**Density of states near the Fermi level and substitution energy for a set of indium-doped crystals**

The table below lists the density of states near the Fermi level and substitution energy of 19 indium-doped crystals. All values were calculated with PBE in VASP 6.6.1.

| crystal | crystal structure | defect | DOS within 0.4 eV of the Fermi level (states/eV per atom) | substitution energy (eV) |
|---|---|---|---|---|
| Ba2TaSnO6 | P4/mmm | In-doped, cell of 40 atoms | 0.1 | -0.938 |
| Si6GeC | P3m1 | In-doped, cell of 32 atoms | 0.1 | 1.338 |
| Li2ZnSi3 | P3m1 | In-doped, cell of 24 atoms | 0.2 | -0.012 |
| AlCu | C2/m | In-doped, cell of 30 atoms | 0.2 | 0.630 |
| Mg2Pb | antifluorite | In-doped, cell of 24 atoms | 0.2 | 0.596 |
| AgSnSe2 | R-3m | In-doped, cell of 28 atoms | 0.3 | -0.183 |
| ZnAg2 | I4/mmm | In-doped, cell of 27 atoms | 0.3 | 0.232 |
| Cd | hcp | In-doped, cell of 36 atoms | 0.3 | 0.200 |
| Li4GaAu2Pb | R3m | In-doped, cell of 32 atoms | 0.3 | -0.311 |
| Au4PbBi | I-4m2 | In-doped, −0.8% biaxial strain in the (001) plane, cell of 24 atoms | 0.3 | -0.022 |
| HfTaAlC | P-3m1 | In-doped, cell of 32 atoms | 0.3 | 0.359 |
| MoN | P6_3/mmc | In-doped, cell of 32 atoms | 0.4 | 3.069 |
| VCo2Si6 | P-3m1 | In-doped, cell of 36 atoms | 0.5 | 1.324 |
| VZn3 | Cu3Au type | In-doped, cell of 32 atoms | 0.5 | 0.439 |
| TiMoN2 | P6_3/mmc | In-doped, cell of 32 atoms | 0.5 | 3.960 |
| Hf6NiSb2 | P-62m | In-doped, cell of 27 atoms | 0.7 | 1.263 |
| MnPt3 | Cu3Au type | In-doped, cell of 32 atoms | 0.8 | 0.104 |
| Ti3Pd5 | P4/mmm | In-doped, cell of 32 atoms | 0.8 | 0.413 |
| Ti | fcc | In-doped, cell of 27 atoms | 1.6 | -0.760 |

In this table, the density of states near the Fermi level and the substitution energy show no clear relation to each other. The defects are neutral, and their energies refer to atoms exchanged with the pure elements.